**Product of resistivity and mean free path, electron–phonon coupling constant and formation energy of crystals that contain silver**

Unnamed-code calculations with r2SCAN give the product of resistivity and mean free path, electron–phonon coupling constant and formation energy of the 7 crystals that contain silver listed here.

```
crystal	resistivity × mean free path (×10⁻¹⁶ Ω m²)	electron–phonon coupling λ	formation energy (eV/atom)
SrAgO2 (P4/mmm)	21.5	0.24	-1.67
CaAg2Ge2 (I4/mmm)	15.8	0.30	-0.32
AgAu3 (Cmmm)	9.1	0.20	-0.05
InCu4Ag (F-43m)	9.2	0.35	0.01
Al5Ag (Pmmm)	7.1	0.46	0.02
Cu4AgSn (F-43m)	9.4	0.48	0.05
CuAg3 (I4/mmm)	8.3	0.17	0.09
```

CuAg3 has the highest formation energy (0.09 eV/atom), SrAgO2 the lowest (-1.67 eV/atom). Where the formation energy is higher, the product of resistivity and mean free path is usually smaller. One departure: Cu4AgSn exceeds AgAu3 in formation energy (0.05 eV/atom against -0.05 eV/atom), while its product of resistivity and mean free path of 9.4 ×10⁻¹⁶ Ω m² is larger than the 9.1 ×10⁻¹⁶ Ω m² of AgAu3. A mean formation energy of 0.05 eV/atom holds for the 3 crystals that contain copper, compared with -0.51 eV/atom for the others.